Defect formation energy, maximum shift of a host atom, density of states near the Fermi level and outward shift of the neighbours of point defects in crystals that contain silicon

The defect formation energy, maximum shift of a host atom, density of states near the Fermi level and outward shift of the neighbours shown here were obtained from PBE calculations in SIESTA 5.4.2 for 6 point defects in crystals that contain silicon.

| crystal | crystal structure | defect | defect formation energy (eV) | max. shift of a host atom (Å) | DOS within 0.4 eV of the Fermi level (states/eV per atom) | mean outward shift of neighbours (Å) |
|---|---|---|---|---|---|---|
| Li2Si | R-3m | Si-on-Li antisite (11-fold site), cell of 24 atoms | 0.83 | 0.40 | 0.258 | 0.0 |
| Si2Sn3 | R-3m | Sn vacancy (site 3 of 3), cell of 29 atoms | 1.18 | 0.60 | 0.236 | -0.5 |
| Si6SnC | R3m | C vacancy, cell of 31 atoms | -0.99 | 1.67 | 0.218 | 0.4 |
| Li15Si4 | I-43d | Si vacancy, cell of 37 atoms | 0.00 | 0.19 | 0.194 | 0.1 |
| SiGe2Pb3 | P3m1 | Ge-on-Pb antisite (next to 1 Ge and 3 Si), cell of 24 atoms | -0.23 | 0.22 | 0.190 | -0.2 |
| Si3C | P-4m2 | C vacancy, cell of 31 atoms | 1.12 | 0.28 | 0.236 | -0.1 |

The outward shift of the neighbours ranged from -0.5 Å for the Sn vacancy in Si2Sn3 to 0.4 Å for the C vacancy in Si6SnC. I found that a larger outward shift of the neighbours usually went together with a lower defect formation energy. This did not hold for the Si-on-Li antisite in Li2Si and the Ge-on-Pb antisite in SiGe2Pb3. The outward shift of the neighbours of the Si-on-Li antisite in Li2Si was larger, 0.0 Å against -0.2 Å, yet its defect formation energy was higher, 0.83 eV against -0.23 eV. All defects were treated as neutral. Their energies referred to atoms exchanged with the pure elements.